What you see in the table are the bulk modulus and minimum optical phonon frequency of 11 crystals of three elements, calculated with SevenNet-l3i5 using SevenNet. The column with the mean atomic mass needs no calculation at all. You can read it off the formula.

```
crystal,structure,mean atomic mass (u),bulk modulus (GPa),min. optical phonon at Γ (cm⁻¹)
GdYTe2,P-6m2,125.34,58.8,78.10
Fe8Co7Pt,P4/mmm,65.90,102.3,46.33
Sc3In5N8,P-4,51.31,126.2,88.78
CoPtGe2,Pmc2_1,99.82,142.2,55.78
HfMnO3,R-3,56.29,143.8,104.97
W2MoO9,Cmmm,50.64,156.9,-248.48
YNbO4,Cmmm,40.97,165.4,-208.26
TiGeC2,P3m1,36.13,174.2,125.06
Al2Co3Cu3,R-3m,52.68,177.7,102.04
NbAlO4,P2_12_12,30.65,195.1,92.29
ScTaO4,P2_1/c,48.32,195.3,81.33
```

The bulk modulus spans from 58.8 GPa for GdYTe2 up to 195.3 GPa for ScTaO4. Roughly speaking, the crystals with the higher mean atomic mass are the ones with the lower bulk modulus, though there are exceptions. One pair that breaks the pattern is HfMnO3 and Sc3In5N8. The mean atomic mass of HfMnO3 is 56.29 u and that of Sc3In5N8 is 51.31 u, yet the bulk modulus of HfMnO3, 143.8 GPa, is higher than the 126.2 GPa of Sc3In5N8. A quick split helps here: the 5 crystals that contain oxygen come to 171.3 GPa in mean bulk modulus, the others to 130.2 GPa. A quick reading rule for phonon tables like this one is that negative means imaginary. An imaginary frequency, in turn, means the structure is not stable in the form we gave it.